A table of net spin moments per atom for crystals that contain cobalt

In this section we turn to 12 crystals that contain cobalt, whose net spin moments per atom were calculated with PBE using FLEUR and are set out in the table below. Unlike the other columns, the mean atomic mass requires no calculation of this kind, since it is fixed by the formula alone.

| crystal | structure | mean atomic mass (u) | net moment per atom (μB) |
|---|---|---|---|
| Zn3Co | P4_2/mnm | 63.8 | 0.012 |
| Al2CoRh | P4/mmm | 54.0 | 0.059 |
| VAlCoCu | P4mm | 50.1 | 0.136 |
| Co4B3 | C2/c | 38.3 | 0.178 |
| BaCo2As2 | I4/mmm | 81.0 | 0.195 |
| Na2CoPbO4 | C2/m | 47.0 | 0.380 |
| Co2Ni9Pt | P4/mmm | 70.1 | 0.785 |
| MnFe2CoNi8 | P4/mmm | 57.9 | 1.278 |
| MnFe2CoNi8 | Pmm2 | 57.9 | 1.299 |
| Fe2Co3Pd3 | P-4m2 | 76.0 | 1.506 |
| Mn2Fe4CoNi | Pmmm | 56.4 | 2.093 |
| FeCo | Cmme | 57.4 | 2.149 |

In this table the net spin moment per atom does not follow the mean atomic mass in any evident manner. Grouping the crystals shows a mean net spin moment per atom of 1.665 μB for the 5 that contain iron, set against 0.249 μB for all the others.

The calculations leave open whether all of the crystals considered can be made, and a number of them exist only on paper.